For 8 crystals that contain fluorine, the mean nearest-neighbour distance and minimum direct gap were calculated with PBEsol, using Quantum ESPRESSO, and are collected in the table.

```
crystal,structure,mean nearest-neighbour distance (Å),minimum direct gap (eV)
BeF2,P3_121,1.5526,8.5
NaMgF3,cubic perovskite,2.1153,6.5
NaAsF6,R-3,1.8405,5.1
Na2LiInF6,Fm-3m,2.1489,5.0
NaGaF4,R-3m,2.0303,4.9
Mg4H7F,Amm2,1.9344,4.6
ZrCdF6,R-3m,2.1889,4.4
CaZrO2F2,R3m,2.1567,4.2
```

Where the mean nearest-neighbour distance is larger, the minimum direct gap is usually smaller. Not all crystals follow this pattern. For NaMgF3, the mean nearest-neighbour distance is 2.1153 Å and thus larger than the 1.9344 Å of Mg4H7F, while the minimum direct gap of NaMgF3 (6.5 eV) is larger than that of Mg4H7F (4.6 eV).